The table below lists the surface energy and mean nearest-neighbour distance of 12 films with (11-20) faces that contain oxygen. All values were calculated with SevenNet-l3i5 in SevenNet 0.13.0.

```
crystal           crystal structure    film  surface energy (J/m²)  mean nearest-neighbour distance (Å)
In2CO(11-20)                    R3m   7.4 Å                  0.985                                2.138
Al2O3(11-20)                    R-3   7.2 Å                  1.608                                1.815
Ti2NO(11-20)                   R-3m   4.5 Å                  1.927                                1.977
GaBiTeO6(11-20)                P312   5.2 Å                  0.889                                1.919
ScInCu2O4(11-20)              P-3m1   6.5 Å                  0.789                                1.895
CoPtSeO(11-20)                  R3m   7.9 Å                  0.168                                2.024
CdO(11-20)                 wurtzite   9.1 Å                  0.719                                2.179
MgZn3O4(11-20)                  R3m   4.8 Å                  1.016                                1.913
ScGaIn2O6(11-20)              P-6m2   3.4 Å                  0.799                                1.972
InGaZnO4(11-20)                 R3m   6.6 Å                  0.932                                1.960
PbAs2O6(11-20)                P-31m   7.5 Å                  0.632                                1.870
MgBeO2(11-20)                  P3m1  10.5 Å                  0.422                                1.684
```

Of the crystals listed, CdO(11-20) has the largest mean nearest-neighbour distance, at 2.179 Å, and MgBeO2(11-20) has the smallest mean nearest-neighbour distance, at 1.684 Å. Sorting the table by the mean nearest-neighbour distance leaves the surface energy without any clear pattern. Although the mean nearest-neighbour distance of Ti2NO(11-20) (1.977 Å) is close to that of InGaZnO4(11-20) (1.960 Å), their surface energies are well apart, at 1.927 J/m² and 0.932 J/m².